The table below gives the change in volume per atom and distance to the site's neighbours of 12 point defects in crystals that contain silicon, which I calculated with AM05 in VASP.

| crystal | crystal structure | defect | change in volume (%) | mean distance to neighbours (Å) |
|---|---|---|---|---|
| WSi2 | P6_222 | 16.7% Sn | 7.7 | 2.7085 |
| HfReSi | P-62m | 16.7% Ga | 0.7 | 2.6913 |
| LaIrSi3 | I4mm | 16.7% Al | 1.9 | 2.6170 |
| Si2GeSn | P-4m2 | 12.5% Mg, +2% biaxial strain in the (001) plane | 0.7 | 2.5985 |
| PdPtRu2Si4 | Pm | 12.5% Zn | 0.8 | 2.5541 |
| Si3Ge3Sn2 | P3m1 | 8.33% Al, −1.5% biaxial strain in the (0001) plane | 0.5 | 2.4879 |
| SrSi2 | P4_132 | 12.5% Ge | 1.2 | 2.4462 |
| YSi2 | P6/mmm | 25% Ge | 3.6 | 2.3927 |
| Si3Ge5 | Cm | P-doped, cell of 32 atoms | -0.6 | 2.3902 |
| Si3Ge | R3m | 8.33% Ga, +1% biaxial strain in the (0001) plane | 0.3 | 2.3888 |
| CoNiSi4 | R-3m | 25% Ge | 4.2 | 2.3543 |
| Si3N4 | I-43d | S-doped, cell of 28 atoms | 4.5 | 2.1239 |

I find the largest value of change in volume per atom for WSi2 with 16.7% Sn, 7.7 %, and the smallest for P-doped Si3Ge5, -0.6 %. In this set, knowing the distance to the site's neighbours of a crystal tells little about its change in volume per atom. Among the 4 entries that contain germanium, the change in volume per atom averages 0.2 %. The remaining crystals average 3.1 %.